# Table of sheets that contain tin with their work function, mean nearest-neighbour distance and density of states near the Fermi level

Each row of the table belongs to one of 8 sheets that contain tin and shows its work function, mean nearest-neighbour distance and density of states near the Fermi level, as VASP 6.6.1 calculates them with LDA.

```
crystal,form,work function (eV),mean nearest-neighbour distance (Å),DOS within 0.2 eV of the Fermi level (states/eV per atom)
ZrSnTe4,single layer,5.37,2.875,0.328
TiSnSe2S2,2 layers,6.06,2.483,0.230
NbSnSe4,single layer,5.52,2.596,0.374
HfSnSe4,single layer,5.99,2.654,0.195
VSnSe4,single layer,5.61,2.495,0.367
VPtSn2S8,single layer,6.06,2.371,0.299
WSnSe4,single layer,5.30,2.543,0.461
In2SnTe4,single layer,5.11,2.933,0.247
```

The work function and the mean nearest-neighbour distance tend to move in opposite directions: a larger work function usually comes with a smaller mean nearest-neighbour distance. HfSnSe4 runs against this tendency: its work function is larger than that of WSnSe4 (5.99 eV against 5.30 eV), yet its mean nearest-neighbour distance is larger (2.654 Å against 2.543 Å).